Density, formation energy and volume per atom of crystals that contain aluminium

We calculated the density, formation energy and volume per atom of 10 crystals that contain aluminium with PBE, using CP2K. The results are collected in the table.

| crystal | structure | density (g/cm³) | formation energy (eV/atom) | volume per atom (Å³) |
|---|---|---|---|---|
| Al4Tl4SbAs3P4 | P3m1 | 5.416 | -0.0812 | 26.75 |
| AlGa2In2Sb5 | R3m | 5.073 | -0.1375 | 32.89 |
| AlGaIn2Sb4 | P3m1 | 5.022 | -0.1356 | 33.62 |
| Al3Te4 | Fd-3m | 4.866 | -0.3956 | 28.83 |
| AlGa2Sb2As | Cm | 4.772 | -0.2041 | 28.12 |
| Al3Ga2InSb6 | P1 | 4.719 | -0.1593 | 31.25 |
| Al2GaAsN2 | I-4m2 | 4.304 | -0.4802 | 14.57 |
| NbAl10Mo | P312 | 4.001 | -0.2286 | 15.86 |
| NbAl10Co | R-3 | 3.760 | -0.1592 | 15.52 |
| Al8Sb4As3P | I-4m2 | 3.757 | -0.3229 | 26.48 |

On the whole, the density tended to be higher where the volume per atom was larger. Al3Ga2InSb6 and Al4Tl4SbAs3P4 went against the tendency. The volume per atom was larger for Al3Ga2InSb6 (31.25 Å³) than for Al4Tl4SbAs3P4 (26.75 Å³), while the density of Al3Ga2InSb6 (4.719 g/cm³) was lower than that of Al4Tl4SbAs3P4 (5.416 g/cm³). We obtained density as mean atomic mass over volume per atom, taking u and Å³ and multiplying by 1.6605 to get g/cm³. At the top of the range for density was Al4Tl4SbAs3P4 with 5.416 g/cm³. At the bottom was Al8Sb4As3P with 3.757 g/cm³. Al4Tl4SbAs3P4 and Al8Sb4As3P had nearly the same volume per atom (26.75 Å³ and 26.48 Å³) but clearly different densities (5.416 g/cm³ and 3.757 g/cm³).